Calculated minimum direct gaps of crystals that contain beryllium

The table that follows gathers 9 crystals that contain beryllium together with their minimum direct gaps. The values are not measured but calculated, with PBE as implemented in GPAW 26.7.0. Note that only the mean atomic mass is not calculated here: it is determined by the formula.

```
crystal              minimum direct gap (eV)  mean atomic mass (u)
Be2CdHgSe4 (P3m1)                       0.65                 80.86
Be2CdHgS4 (P3m1)                        1.21                 57.41
Zn4Be4SeS7 (P3m1)                       1.97                 37.56
Be2C (antifluorite)                     4.09                 10.01
Be2CdHgTe4 (P3m1)                       0.81                105.18
BeSO4 (F-43m)                           6.23                 17.51
ZnBe10CdO12 (P1)                        3.21                 19.16
Be4TeO7 (F-43m)                         0.95                 22.97
MgBeSe4 (P2_1/c)                        1.33                 58.20
```

No crystal in the table exceeds BeSO4 in minimum direct gap (6.23 eV), and none falls below Be2CdHgSe4 (0.65 eV). A higher mean atomic mass goes, in most cases, with a smaller minimum direct gap. I note an exception in MgBeSe4 and Be4TeO7. Although MgBeSe4 has a higher mean atomic mass (58.20 u) than Be4TeO7 (22.97 u), its minimum direct gap of 1.33 eV is larger than the 0.95 eV found for Be4TeO7. If I take only the 3 crystals that contain mercury, the mean minimum direct gap comes to 0.89 eV. The remaining crystals give a mean of 2.96 eV. The series Be2CdHgS4 1.21 eV, Be2CdHgSe4 0.65 eV, Be2CdHgTe4 0.81 eV, in which only one element changes down a group, shows no consistent rise or fall in the minimum direct gap.